**Screening crystals that contain cobalt by maximum atomic spin moment and band gap**

Here we give the maximum atomic spin moment and band gap for 6 crystals that contain cobalt. These are calculated values, obtained with r2SCAN+rVV10 in the unnamed plane-wave code. The crystal structures used here had been relaxed beforehand with rVV10. Keep in mind that the mean atomic mass is taken from the formula and is not an output of the calculations.

```
crystal	max. spin moment of an atom (μB)	band gap (eV)	mean atomic mass (u)
CoCuH4O4 (P-1)	2.607	0.532	19.1
CoAuH4O4 (P-1)	1.927	0.000	32.4
VCoP2S6 (C2)	2.174	0.000	36.4
CoCl2 (R-3m)	2.617	1.564	43.3
CoCl2 (CdI2 type)	2.617	1.549	43.3
In3Co2Au3 (P3m1)	2.047	0.000	131.7
```

With almost equal maximum atomic spin moment, 2.607 μB for CoCuH4O4 and 2.617 μB for CoCl2 (R-3m), the two crystals still differ clearly in band gap: 0.532 eV and 1.564 eV. On the whole, the larger the maximum atomic spin moment, the larger the band gap.